Screening of films that contain nitrogen: band gap, electron affinity and ionisation energy

This table reports calculated band gap, electron affinity and ionisation energy for 11 films that contain nitrogen. All values come from PBE+D3(BJ) calculations performed in SIESTA. Prior to these calculations, all structures were relaxed with PBE.

\begin{tabular}{lrrrrr}
\hline
crystal & crystal structure & film & band gap (eV) & electron affinity (eV) & ionisation energy (eV) \\
\hline
SrMg2N2(11-20) & P-3m1 & 7.3 Å & 0.65 & 2.102 & 2.75 \\
AlN(10-10) & wurtzite & 8.1 Å & 2.58 & 2.988 & 5.57 \\
LiPN2(110) & I-42d & 9.7 Å & 2.88 & 3.177 & 6.06 \\
ZnSiN2(010) & Pna2\_1 & 6.3 Å & 2.45 & 3.562 & 6.01 \\
Si3N4(0001) & P6\_3/m & 7.3 Å & 1.77 & 3.885 & 5.65 \\
InAlN2(100) & Pna2\_1 & 8.6 Å & 1.02 & 4.127 & 5.15 \\
GaIn2As2N(100) & I-4m2 & 4.0 Å & 0.29 & 4.249 & 4.54 \\
Ga2InN3(010) & Cm & 10.0 Å & 0.88 & 4.273 & 5.16 \\
AlGaPN(11-20) & R3m & 5.3 Å & 0.65 & 4.496 & 5.15 \\
Sn3N4(0001) & P6\_3/m & 6.9 Å & 0.23 & 5.400 & 5.63 \\
SiGeN2O(010) & Cm & 4.5 Å & 0.55 & 5.646 & 6.20 \\
\hline
\end{tabular}

Crystals with a larger band gap tend to have a smaller electron affinity, although the trend is not without exceptions. Si3N4(0001) and SrMg2N2(11-20) go against this tendency. Si3N4(0001) has the larger band gap of the two (1.77 eV against 0.65 eV). Yet its electron affinity is larger: 3.885 eV against 2.102 eV. Of all entries, SiGeN2O(010) has the largest electron affinity and SrMg2N2(11-20) the smallest electron affinity, at 5.646 eV and 2.102 eV respectively.